## Calculated mean nearest-neighbour distance and effective electron mass of crystals that contain selenium

The table below collects the mean nearest-neighbour distance and effective electron mass of 9 crystals that contain selenium, all of them calculated with r2SCAN+D3(BJ) in VASP 6.6.1.

```
crystal            mean nearest-neighbour distance (Å)  electron mass (mₑ)
ZnCd5Se3S3 (P3m1)                                 2.52                0.13
Ga7InSe7S (P3m1)                                  2.46                0.16
Ga3InTe2SeS (Cm)                                  2.51                0.17
Pt4SeS7 (P3m1)                                    2.39                0.29
Bi5Sb3Se12 (Pm)                                   2.73                0.37
WSeS (P-6m2)                                      2.47                0.42
In2Sb2SeS (Pm)                                    2.64                0.49
HgSe (P3_221)                                     2.53                0.60
AuSbP2Se6 (C2)                                    2.28                0.72
```

Among these crystals the mean nearest-neighbour distance is largest for Bi5Sb3Se12, at 2.73 Å, and smallest for AuSbP2Se6, at 2.28 Å. No clear connection between the effective electron mass and the mean nearest-neighbour distance can be made out in this table.